# Computed density, band gap and density of states near the Fermi level for crystals that contain sodium

Calculations with r2SCAN, performed in the unnamed code, provide the density, band gap and density of states near the Fermi level of the 8 crystals that contain sodium shown below. Unlike the other columns, the mean atomic mass is derived from the formula rather than from the calculations.

```
crystal   structure  density (g/cm³)  band gap (eV)  DOS within 0.2 eV of the Fermi level (states/eV per atom)  mean atomic mass (u)
NaPbAs     P4_2/mmc             5.45          0.000                                                      0.227                101.70
NaScInHg     P4/nmm             7.07          0.000                                                      0.494                 95.84
NaSb      rock salt             3.98          0.000                                                      1.095                 72.38
NaSiSn       P4/nmm             3.55          0.000                                                      0.259                 56.59
NaMoSO          R3m             5.08          0.000                                                      0.393                 41.75
Na2PdH2      I4/mmm             3.64          0.000                                                      0.061                 30.88
NaTiO2          R3m             4.04          0.000                                                      0.486                 25.71
Na2Li        I4/mcm             0.89          0.000                                                      0.473                 17.64
```

As a rule, though with some exceptions, the density is higher for crystals whose mean atomic mass is higher. The tendency does not hold for NaSiSn and NaTiO2: NaSiSn has the higher mean atomic mass of the two, 56.59 u against 25.71 u, but its density, 3.55 g/cm³, is lower than that of NaTiO2, 4.04 g/cm³. Despite heavier atoms, NaSiSn is less dense than NaTiO2. Its volume per atom of 26.5 Å³, compared with 10.6 Å³ for NaTiO2, accounts for this, since density is mean atomic mass over volume per atom. Among these crystals, NaScInHg shows the highest density (7.07 g/cm³), while Na2Li shows the lowest (0.89 g/cm³).